The table lists the minimum direct gap and electron affinity of 8 films that contain arsenic, calculated with LDA in CP2K. The crystal structures had been relaxed with r2SCAN before these calculations.

```
crystal            crystal structure   film  minimum direct gap (eV)  electron affinity (eV)
Al2In3As5(11-20)                 R3m  4.2 Å                    1.877                   3.717
Al4As3P(010)                      Cm  7.9 Å                    1.805                   3.865
Ga5Sb2As2P(11-20)                R3m  4.1 Å                    1.541                   3.944
Al2AsN(010)                       Cm  7.1 Å                    0.523                   4.011
AlGa2As3(11-20)                 P3m1  8.0 Å                    1.393                   4.104
Al5SbAs3P(010)                    Cm  8.1 Å                    1.192                   4.231
AlGaAsP(11-20)                  P3m1  5.9 Å                    1.049                   4.612
In3As2P(100)                    Imm2  6.4 Å                    0.896                   4.649
```

No crystal in the table exceeds the minimum direct gap of Al2In3As5(11-20), 1.877 eV, and none falls below that of Al2AsN(010), 0.523 eV. For most crystals, the larger the minimum direct gap, the smaller the electron affinity. The trend does not always hold. Al5SbAs3P(010) has a larger minimum direct gap than Al2AsN(010) (1.192 eV against 0.523 eV), yet its electron affinity is larger: 4.231 eV compared with 4.011 eV.